This table brings together 8 crystals that contain molybdenum and reports their net spin moment per atom, density of states near the Fermi level and degree of spin polarisation near the Fermi level, which we compute with PBE in CP2K. The crystal structures rest on a relaxation with PBEsol, carried out before the present calculations.

```
crystal           net moment per atom (μB)  DOS within 0.2 eV of the Fermi level (states/eV per atom)  degree of spin polarisation (%)
ZrIrMo2Si4 (Pm)                      0.059                                                        0.7                             2.16
Co3MoGe4 (R3)                        0.187                                                        0.8                            14.49
Co6WMo (P-6m2)                       0.206                                                        0.7                             8.16
CoMoGe (P-62m)                       0.435                                                        0.9                            18.70
MgFeCuMo (P4mm)                      0.622                                                        0.7                            32.05
CrMoN2 (R-3m)                        0.677                                                        0.5                            36.51
Mn3MoGe4 (R3)                        0.842                                                        0.5                            14.29
Fe3Mo3Sn2 (Amm2)                     0.895                                                        0.6                             5.31
```

The net spin moment per atom and the density of states near the Fermi level mostly move in opposite directions in this table. CoMoGe and ZrIrMo2Si4 run against this trend: CoMoGe has the larger net spin moment per atom (0.435 μB against 0.059 μB), yet its density of states near the Fermi level is higher, 0.9 states/eV per atom against 0.7 states/eV per atom. Of the crystals in the table, 3 contain cobalt. Their mean density of states near the Fermi level is 0.8 states/eV per atom, against 0.6 states/eV per atom for the remainder.